## Lattice parameter a, bulk modulus and maximum zone-centre phonon frequency without LO shift for crystals of space group P3m1 that contain carbon, as calculated

The following table holds 8 crystals of space group P3m1 that contain carbon. For each of them the lattice parameter a, bulk modulus and maximum zone-centre phonon frequency without LO shift were calculated with r2SCAN, and the program used was the unnamed code.

```
crystal     a (Å)  bulk modulus (GPa)  max. phonon at Γ, no LO shift (cm⁻¹)
HfTi3Al2C2  3.114               144.0                                 636.3
TaVC        3.010               249.9                                 652.3
HfTa3Al2C2  3.111               192.3                                 654.0
Nb2WCN2     2.939               347.2                                 710.4
Ta2WCN2     2.930               368.5                                 722.0
HfTiCN      3.091               253.4                                 724.6
V2WCN2      2.808               357.9                                 729.4
GeC         3.226               189.9                                 790.9
```

- The bulk modulus is highest for Ta2WCN2, at 368.5 GPa, and lowest for HfTi3Al2C2, at 144.0 GPa.
- In most of the table, the bulk modulus falls as the lattice parameter a rises, so that a larger lattice parameter a tends to come with a lower bulk modulus.
- Ta2WCN2 and V2WCN2 go against this. Although Ta2WCN2 has the larger lattice parameter a of the two (2.930 Å and 2.808 Å), its bulk modulus of 368.5 GPa is higher than the 357.9 GPa of V2WCN2.
- Consider the series V2WCN2 357.9 GPa, Nb2WCN2 347.2 GPa, Ta2WCN2 368.5 GPa. One element moves down its group, yet the bulk modulus does not change in a single direction.